### Volume per atom and density of crystals of space group Fm-3m

For 14 crystals of space group Fm-3m, volume per atom and density were computed at the PBE level with VASP 6.6.1, as listed below. Unlike the other columns, mean atomic mass follows directly from the formula.

```
crystal,mean atomic mass (u),volume per atom (Å³),density (g/cm³)
Sc3Te,65.62,22.8,4.8
YGe6,74.96,21.4,5.8
ZnSe3,75.57,19.6,6.4
Pt3Br,166.29,17.0,16.2
MgGaTl2C6N6,41.18,20.8,3.3
SnO3,41.68,9.8,7.1
Li3Dy,45.83,22.9,3.3
OsSi3,68.62,13.7,8.3
TaSi3,66.30,15.3,7.2
Rb2AuPtC6N6,44.94,23.6,3.2
Al,26.98,19.8,2.3
NbBr3,83.15,22.6,6.1
CsEu3,147.20,52.0,4.7
GaIr3,161.60,14.9,18.0
```

The volume per atom ranges from 9.8 Å³ for SnO3 to 52.0 Å³ for CsEu3. The volume per atom and the density tend to move in opposite directions across the table. The trend breaks for Sc3Te and Al. Although the volume per atom of Sc3Te is larger, at 22.8 Å³ against 19.8 Å³, its density of 4.8 g/cm³ is higher than the 2.3 g/cm³ of Al. Density is mean atomic mass divided by volume per atom. For Sc3Te the volume per atom is larger than for Al, yet the mean atomic mass is 65.62 u against 26.98 u. The heavier atoms are why Sc3Te ends up denser.

PBE tends to overestimate volumes slightly. The densities are therefore usually slightly below the measured ones.